**Computed values of bulk modulus and Debye temperature in crystals of space group P6_3/mmc**

GPAW was used with LDA to calculate bulk modulus and Debye temperature. The calculations cover 9 crystals of space group P6_3/mmc. The table below gives the results.

```
crystal,bulk modulus (GPa),elastic Debye temperature (K)
TiBeSi,151.78,776
KNbO2,168.74,624
TaBeSi,199.75,521
Li3As,39.62,474
Al,83.60,436
BaLiAs,42.43,285
SrAgAs,62.99,282
BaAgAs,58.38,253
BaLiBi,32.93,208
```

The Debye temperature and the bulk modulus mostly rise together. Where the Debye temperature is higher, the bulk modulus is usually higher too. Compare Li3As with SrAgAs. The Debye temperature is 474 K for Li3As and 282 K for SrAgAs, so it is higher for Li3As. The bulk modulus is 39.62 GPa for Li3As and 62.99 GPa for SrAgAs, which is lower for Li3As. A further exception concerns TiBeSi and TaBeSi. Of the two, TiBeSi has the higher Debye temperature: 776 K compared with 521 K. Yet the bulk modulus of TiBeSi is lower than that of TaBeSi: 151.78 GPa compared with 199.75 GPa.